# Calculated work function and mean nearest-neighbour distance of films with (100) faces that contain germanium

The table lists work function and mean nearest-neighbour distance for 11 films with (100) faces that contain germanium, calculated with PBE in GPAW.

```
crystal          crystal structure                     film  work function (eV)  mean nearest-neighbour distance (Å)
CoCuGe2(100)                Pmn2_1                    7.1 Å                4.52                               2.3502
NiGe(100)                     Pnma                    5.4 Å                4.45                               2.3555
NiPdGe2(100)                Pmn2_1                    5.3 Å                4.40                               2.3837
PtRuSiGe(100)                 P2_1                    9.6 Å                4.58                               2.4988
MnGaGe(100)                 P4/nmm                    5.9 Å                4.53                               2.5188
HfPtGe2(100)                Pmn2_1                    3.9 Å                4.50                               2.5571
LaIrGe3(100)                  I4mm                    6.7 Å                4.03                               2.5953
ZrPtGe2(100)                Pmn2_1                    6.2 Å                4.35                               2.6563
NaCdAu2Ge2(100)               Imm2                    8.6 Å                3.94                               2.7066
GeSn(100)                     Fmmm                    8.2 Å                4.22                               2.7259
SiGeSn2(100)                     –  11 Å, Ge at the surface                4.21                               2.7740
```

- Mean nearest-neighbour distance and work function tend to move in opposite directions here. Crystals with a larger mean nearest-neighbour distance mostly show a smaller work function.
- Compared with NiGe(100), MnGaGe(100) has a larger mean nearest-neighbour distance (2.5188 Å against 2.3555 Å) but a larger work function (4.53 eV against 4.45 eV), contrary to the tendency.
- PtRuSiGe(100) and CoCuGe2(100) also depart from the tendency. PtRuSiGe(100) has the larger mean nearest-neighbour distance, 2.4988 Å compared with 2.3502 Å, but its work function of 4.58 eV is larger than the 4.52 eV of CoCuGe2(100).